For 7 crystals that contain strontium, the band gaps given here were calculated with SCAN, using VASP. All structures used here had first been relaxed with PBE. The mean atomic mass is included for comparison. It follows from the formula and was not calculated.

| crystal | band gap (eV) | mean atomic mass (u) |
|---|---|---|
| SrTiO3 (P6_3/mmc) | 2.16 | 37 |
| Sr2HfTiO6 (Amm2) | 3.16 | 50 |
| BaSrZr2O6 (Pmm2) | 3.75 | 50 |
| Sr4HfO6 (R-3c) | 4.22 | 57 |
| SrZrHfSnO6 (R3m) | 3.68 | 57 |
| BaSrHf2O6 (P4/mmm) | 4.08 | 68 |
| SrPbP (P-6m2) | 0.00 | 109 |

Among these crystals, Sr4HfO6 has the largest band gap, at 4.22 eV, and SrPbP the smallest, at 0.00 eV. The mean atomic mass does not follow the band gap in any clear way here. Among the 4 crystals that contain hafnium, the band gap averages 3.79 eV, while the others average 1.97 eV.